**Films with (010) faces compared by mean nearest-neighbour distance and density of states near the Fermi level**

Here we compare 14 films with (010) faces by their mean nearest-neighbour distance and density of states near the Fermi level. The values are not measured but calculated, with PBEsol in Quantum ESPRESSO.

```
crystal        crystal structure                     film  mean nearest-neighbour distance (Å)  DOS within 0.2 eV of the Fermi level (states/eV per atom)
TiTa(010)                   Cmmm                    9.2 Å                                2.701                                                      1.789
Pd3Ir(010)                P2_1/m                    5.8 Å                                2.632                                                      1.889
TiSi(010)                      –   8 Å, Ti at the surface                                2.617                                                      0.844
ZrHf2Ni3(010)                  –  15 Å, Zr at the surface                                2.602                                                      0.739
TiCuMo2(010)                   –   9 Å, Cu at the surface                                2.544                                                      1.075
VPt2(010)                   Immm                    3.8 Å                                2.540                                                      1.794
TiVSi4(010)                 Amm2                    5.2 Å                                2.465                                                      0.738
TiMoSi2(010)              P2_1/m                    8.0 Å                                2.459                                                      0.811
NiSi(010)                   Pmmn                   11.4 Å                                2.306                                                      0.339
Zr2Hf3C5(010)               Immm                    6.9 Å                                2.264                                                      0.164
ZrHfNbN3(010)               Imm2                    6.7 Å                                2.160                                                      0.359
TiO(010)                    C2/m                    8.3 Å                                2.000                                                      0.403
WSiC2(010)                Pmn2_1                    6.6 Å                                1.900                                                      1.008
NbVO4(010)                  Pmma                    3.9 Å                                1.832                                                      0.291
```

Of all the crystals listed, TiTa(010) has the largest mean nearest-neighbour distance (2.701 Å) and NbVO4(010) the smallest (1.832 Å). Crystals with a larger mean nearest-neighbour distance mostly have a higher density of states near the Fermi level as well. An exception is TiVSi4(010): its mean nearest-neighbour distance is larger than that of WSiC2(010) (2.465 Å against 1.900 Å), yet its density of states near the Fermi level is lower (0.738 states/eV per atom against 1.008 states/eV per atom). The mean nearest-neighbour distance of TiCuMo2(010) (2.544 Å) is close to that of VPt2(010) (2.540 Å). Their density of states near the Fermi level, however, differs clearly: 1.075 states/eV per atom against 1.794 states/eV per atom.